For 9 gallium-doped crystals, we calculated the distance to the site's neighbours, change in volume per atom and substitution energy with PET-OMat-S+D3(BJ) in UPET, and the results are listed in the table.

| crystal | crystal structure | defect | mean distance to neighbours (Å) | change in volume (%) | substitution energy (eV) |
|---|---|---|---|---|---|
| BP | wurtzite | Ga-doped, cell of 36 atoms | 2.207 | 3.6 | 1.9 |
| Ti2PdPtSi2 | Pmn2_1 | Ga-doped, cell of 24 atoms | 2.603 | 0.8 | 0.9 |
| ZnCd2S3 | P3m1 | Ga-doped, cell of 24 atoms | 2.395 | 0.9 | 0.8 |
| Si3Ge3N8 | P-6 | Ga-doped, cell of 28 atoms | 1.888 | 0.8 | 0.7 |
| Cd4Te3S | Pmm2 | Ga-doped, cell of 32 atoms | 2.660 | -0.6 | 0.3 |
| Al2AsP | R3m | Ga-doped, cell of 28 atoms | 2.411 | 0.0 | 0.3 |
| NbInO4 | P2/c | Ga-doped, cell of 24 atoms | 2.055 | -3.0 | -0.1 |
| TiPb2S6 | P-3m1 | Ga-doped, cell of 36 atoms | 2.485 | -2.7 | -0.7 |
| Cu2ZnSnS4 | I-42m | Ga-doped, cell of 32 atoms | 2.298 | -1.6 | -0.7 |

On the whole, change in volume per atom and substitution energy move in the same direction here. Crystals with a larger change in volume per atom mostly show a higher substitution energy. A counterexample is Ga-doped Cu2ZnSnS4, which has a larger change in volume per atom than Ga-doped NbInO4 (-1.6 % against -3.0 %) and still a substitution energy that is lower (-0.7 eV against -0.1 eV). The mean substitution energy is -0.1 eV for the 4 crystals that contain sulfur and 0.7 eV for all the others. The defect energies assume neutral defects and atoms exchanged with the pure elements.